# Computed defect formation energy and density of states near the Fermi level of point defects in crystals that contain silicon

The data set covers 14 point defects in crystals that contain silicon. For each crystal it gives defect formation energy and density of states near the Fermi level, calculated with LDA using VASP.

| crystal | crystal structure | defect | defect formation energy (eV) | DOS within 0.4 eV of the Fermi level (states/eV per atom) |
|---|---|---|---|---|
| Pd2Si | P-62m | Si-on-Pd antisite (4-fold site), cell of 27 atoms | 4.92 | 0.232 |
| HfTiSi2 | Pmc2_1 | Hf vacancy (site 1 of 2), cell of 31 atoms | 3.86 | 0.424 |
| NbW2MoSi8 | P2/m | Si vacancy (next to 2 Mo, 5 Si and 3 W), cell of 23 atoms | 3.24 | 0.376 |
| La2NiSi3 | P-6m2 | La interstitial, cell of 25 atoms | 3.15 | 0.601 |
| Si4GeSn3 | P-43m | Sn vacancy, cell of 31 atoms | 3.02 | 0.242 |
| WMoSi4 | Cmmm | Si vacancy (next to 3 Mo, 5 Si and 2 W), cell of 47 atoms | 2.88 | 0.250 |
| Co2NiSi6 | P-3m1 | Si vacancy (next to 4 Co), cell of 35 atoms | 2.82 | 0.294 |
| SiGe10Sn | Pm | Ge interstitial, cell of 25 atoms | 2.66 | 0.194 |
| Y2Ti2SiGe | P4mm | Ti vacancy, cell of 23 atoms | 2.62 | 1.187 |
| CeIr2Si2 | P4/nmm | Si vacancy (4-fold site), cell of 29 atoms | 2.36 | 1.183 |
| NbSiC2 | P6_3mc | C vacancy (next to 1 Nb and 3 Si), cell of 31 atoms | 1.56 | 0.449 |
| Pt2SiGe | Pmc2_1 | Pt vacancy (next to 4 Ge, 4 Pt and 2 Si), cell of 31 atoms | 1.32 | 0.261 |
| MnCo2Si | Heusler | Co vacancy, cell of 31 atoms | 0.88 | 0.510 |
| NiPtSi2 | P4mm | Si vacancy (next to 2 Ni, 4 Pt and 4 Si), cell of 31 atoms | 0.67 | 0.187 |

Knowing the defect formation energy of a crystal here says little about its density of states near the Fermi level. The defect formation energy ranges from 0.67 eV for the Si vacancy in NiPtSi2 to 4.92 eV for the Si-on-Pd antisite in Pd2Si. The Ge interstitial in SiGe10Sn and the Ti vacancy in Y2Ti2SiGe have nearly the same defect formation energy, 2.66 eV and 2.62 eV. Their densities of states near the Fermi level differ clearly, at 0.194 states/eV per atom and 1.187 states/eV per atom.

Only neutral defects are included. The reservoir for exchanged atoms is the pure elements.